# Densities of states near the Fermi level of crystals that contain nitrogen

Calculations with r2SCAN, run in VASP 6.6.1, supply the densities of states near the Fermi level of the 14 crystals that contain nitrogen in the table. All calculations start from structures that PBE had already relaxed. The mean atomic mass in the table follows from the formula and not from the calculations.

```
crystal	structure	DOS within 0.2 eV of the Fermi level (states/eV per atom)	mean atomic mass (u)
Hf2N	rutile	0.40	123.7
Hf3N2	R3m	0.52	112.7
TaNbN2	P3m1	0.23	75.5
HfTiWN3	P3m1	0.47	75.4
Cd2Ni3Pd3N2	P4mm	0.56	74.8
ZrHfTaNb2N5	Imm2	0.38	70.7
TaNb2N3	P-3m1	0.44	68.1
Zr2HfN3	P-3m1	0.31	67.2
HfTiRuN3	P3m1	0.43	61.6
MoN	NiAs type	0.46	55.0
Nb3Mo2N5	C2/m	0.46	54.1
ZrNb2N3	Immm	0.37	53.2
ZrTiN	Pmn2_1	0.46	51.0
B2AsN	R3m	0.02	27.6
```

The density of states near the Fermi level varies from crystal to crystal without any evident link to the mean atomic mass. With almost equal mean atomic mass (75.5 u for TaNbN2, 75.4 u for HfTiWN3), the two crystals still reach quite different values of density of states near the Fermi level, 0.23 states/eV per atom and 0.47 states/eV per atom.

The calculations say nothing about whether each of these crystals can be made, and some remain purely on paper.